## A survey of crystals of space group Fmmm by calculated maximum atomic spin moments

For 9 crystals of space group Fmmm, the maximum atomic spin moments listed here were calculated with PBE, using SIESTA 5.4.2. Unlike the other columns, the mean atomic mass comes from the formula, not from the calculations.

| crystal | mean atomic mass (u) | max. spin moment of an atom (μB) |
|---|---|---|
| FeMoB | 54 | 2.1 |
| Fe2Co | 57 | 2.6 |
| MnFe3Co2Ni2 | 57 | 3.2 |
| Mn | 55 | 1.5 |
| FeWB | 83 | 2.1 |
| CrFeB | 40 | 1.4 |
| MnFe2 | 56 | 2.3 |
| CoNiB | 43 | 0.8 |
| NbFeB | 53 | 2.0 |

With 3.2 μB, MnFe3Co2Ni2 has the largest maximum atomic spin moment in the table, and CoNiB has the smallest, at 0.8 μB. Where the mean atomic mass is higher, the maximum atomic spin moment is usually larger too.

An exception appears with FeWB and Fe2Co. Although FeWB has the higher mean atomic mass (83 u against 57 u), its maximum atomic spin moment of 2.1 μB is smaller than the 2.6 μB of Fe2Co. On average, the maximum atomic spin moment is 1.7 μB for the 5 crystals that contain boron, against 2.4 μB for the rest.